## Calculated lattice parameter a, effective electron mass and elastic constant C13 of crystals of space group P3m1 that contain selenium

Below are lattice parameter a, effective electron mass and elastic constant C13 of 11 crystals of space group P3m1 that contain selenium, all computed with r2SCAN in the unnamed code.

| crystal | a (Å) | electron mass (mₑ) | C13 (GPa) |
|---|---|---|---|
| Pb6TeSe5 | 5.27 | 0.248 | 12.60 |
| Mg3Te2Se | 4.45 | 0.225 | 26.42 |
| Mg6TeSe5 | 4.28 | 0.219 | 32.55 |
| Mg2Zn2SeS3 | 3.95 | 0.216 | 40.60 |
| Mg2Cd2TeSe3 | 4.37 | 0.157 | 32.77 |
| Zn2Cd2SeS3 | 4.00 | 0.155 | 43.08 |
| BeCd5Se3S3 | 4.13 | 0.146 | 42.51 |
| Zn3Te2Se | 4.22 | 0.130 | 30.35 |
| ZnCd3Te2Se2 | 4.40 | 0.096 | 32.49 |
| BeCdHgSe3 | 4.09 | 0.085 | 41.58 |
| ZnCdHgSe3 | 4.22 | 0.050 | 38.50 |

The highest elastic constant C13 belongs to Zn2Cd2SeS3 (43.08 GPa), the lowest to Pb6TeSe5 (12.60 GPa). As elastic constant C13 rises, lattice parameter a mostly falls. Against this tendency, the elastic constant C13 of Mg2Cd2TeSe3 exceeds that of Zn3Te2Se (32.77 GPa against 30.35 GPa), while its lattice parameter a is larger: 4.37 Å against 4.22 Å.